**Films that contain iodine: calculated ionisation energy, minimum direct gap, surface energy and electron affinity**

In the following table you will find 7 films that contain iodine together with their ionisation energy, minimum direct gap, surface energy and electron affinity. All of these numbers were calculated with PBEsol in Quantum ESPRESSO.

| crystal | crystal structure | film | ionisation energy (eV) | minimum direct gap (eV) | surface energy (J/m²) | electron affinity (eV) |
|---|---|---|---|---|---|---|
| AgIO4(100) | I-42m | 7.8 Å | 6.66 | 0.29 | 0.13 | 6.4 |
| Ca2IN(11-20) | R-3m | 7.5 Å | 3.50 | 1.42 | 0.61 | 2.1 |
| CuI(10-10) | wurtzite | 14.5 Å | 4.65 | 1.42 | 0.16 | 3.2 |
| Cd2PI(11-20) | P3m1 | 6.5 Å | 5.41 | 1.54 | 0.28 | 3.9 |
| MgZnPI(11-20) | P3m1 | 6.4 Å | 5.22 | 1.65 | 0.37 | 3.6 |
| Sn2IF3(110) | Cmcm | 12.2 Å | 5.37 | 2.64 | 0.17 | 2.7 |
| CsBaI3(100) | Pnma | 9.1 Å | 6.01 | 3.74 | 0.12 | 2.3 |

I find the highest ionisation energy for AgIO4(100), 6.66 eV, and the lowest for Ca2IN(11-20), 3.50 eV. As a tendency, the ionisation energy falls as the surface energy rises in this table. Cd2PI(11-20) and CuI(10-10) go against this: with 0.28 J/m² against 0.16 J/m², Cd2PI(11-20) has the higher surface energy, while its ionisation energy (5.41 eV) is higher than that of CuI(10-10) (4.65 eV).